**Crystals that contain platinum and their calculated mean nearest-neighbour distance and density**

The table below lists the mean nearest-neighbour distance and density of 7 crystals that contain platinum, calculated with PET-OMat-S in UPET 0.3.1. The mean atomic mass is not a calculated quantity but follows directly from the chemical formula.

```
crystal   structure  mean nearest-neighbour distance (Å)  mean atomic mass (u)  density (g/cm³)
Al3Pt          R-3m                                 2.66                  69.0             7.16
In2PtBi2       C2/c                                 2.86                 168.5            10.56
NiPtGe       Pmn2_1                                 2.39                 108.8            12.55
VPt          P4/mmm                                 2.70                 123.0            14.33
PtBi      CsCl type                                 3.05                 202.0            15.38
Pt3Sn      P6_3/mmc                                 2.85                 176.0            17.48
PtH       rock salt                                 2.10                  98.0            17.57
```

Among the crystals considered, PtBi has the largest mean nearest-neighbour distance (3.05 Å) and PtH the smallest (2.10 Å). The data suggest that the mean atomic mass is generally higher in crystals whose mean nearest-neighbour distance is larger. An exception is Al3Pt: its mean nearest-neighbour distance (2.66 Å) is larger than that of NiPtGe (2.39 Å), yet its mean atomic mass (69.0 u) is lower than that of NiPtGe (108.8 u).